**Comparison of formation energy, minimum direct gap, volume per atom and effective electron mass across crystals of space group Pmm2**

The table below lists the formation energy, minimum direct gap, volume per atom and effective electron mass of 10 crystals of space group Pmm2, as calculated with PBEsol in VASP 6.6.1.

```
crystal	formation energy (eV/atom)	minimum direct gap (eV)	volume per atom (Å³)	electron mass (mₑ)
Al2In2Sb3As	-0.12	0.3	30.13	0.04
Al5Sb3Te3	-0.22	0.8	30.51	0.20
BaCaAsI	-1.17	0.9	46.19	0.31
CsRb5Au2Ge8	-0.26	1.0	32.63	0.65
MgBeCd2Se4	-0.74	1.4	24.48	0.13
LaNbPb2O6	-2.26	2.0	17.15	0.40
RbLiTa2O6	-2.70	2.2	12.76	0.46
Zr3SiO8	-3.16	2.7	10.78	0.56
BaZrSnPbO6	-2.46	3.1	14.19	0.45
LiScHf2O6	-3.20	3.5	13.53	0.73
```

A tendency can be seen in the table: where the volume per atom is larger, the formation energy is usually higher too. An exception to this is found in BaCaAsI and Al2In2Sb3As. The volume per atom of BaCaAsI is larger (46.19 Å³ against 30.13 Å³), yet its formation energy is lower, at -1.17 eV/atom compared with -0.12 eV/atom.

Whether all of these crystals can actually be made is not shown by calculations of this kind, and some exist only on paper.